Below are r2SCAN+rVV10 results for 8 point defects in crystals that contain germanium. The calculations were run in the unnamed code and give the defect formation energy, density of states near the Fermi level and maximum shift of a host atom of each crystal.

```
crystal,crystal structure,defect,defect formation energy (eV),DOS within 0.4 eV of the Fermi level (states/eV per atom),max. shift of a host atom (Å)
Si6GeC5,Pmm2,"C vacancy (site 1 of 3), cell of 47 atoms",3.72,0.08,0.373
Si3Ge4Sn,P3m1,"Sn interstitial, cell of 33 atoms",2.63,0.12,1.824
GaGe3BiTe6,R3m,"Cu interstitial, cell of 34 atoms",0.57,0.29,0.101
NiPdGe,P4/nmm,"Ge vacancy, cell of 23 atoms",2.65,0.38,0.062
Zr2V2SiGe,P4mm,"Ge-on-Zr antisite (5-fold site), cell of 24 atoms",3.84,0.53,0.195
SrNi2Ge,P6_3/mmc,"Ni vacancy, cell of 31 atoms",0.55,0.57,0.148
Th2SiGe,Pmc2_1,"Ge interstitial, cell of 33 atoms",1.99,0.59,0.564
Ti3Co3SiGe2,P-6,"Ge vacancy (next to 3 Co and 6 Ti), cell of 26 atoms",3.23,0.61,0.258
```

The density of states near the Fermi level of the Ge vacancy in Ti3Co3SiGe2 is the highest in this set, at 0.61 states/eV per atom. At the other end, the C vacancy in Si6GeC5 has a density of states near the Fermi level of 0.08 states/eV per atom. No clear trend links the density of states near the Fermi level to the defect formation energy here. Only neutral defects are included. Their energies assume that atoms are exchanged with the pure elements.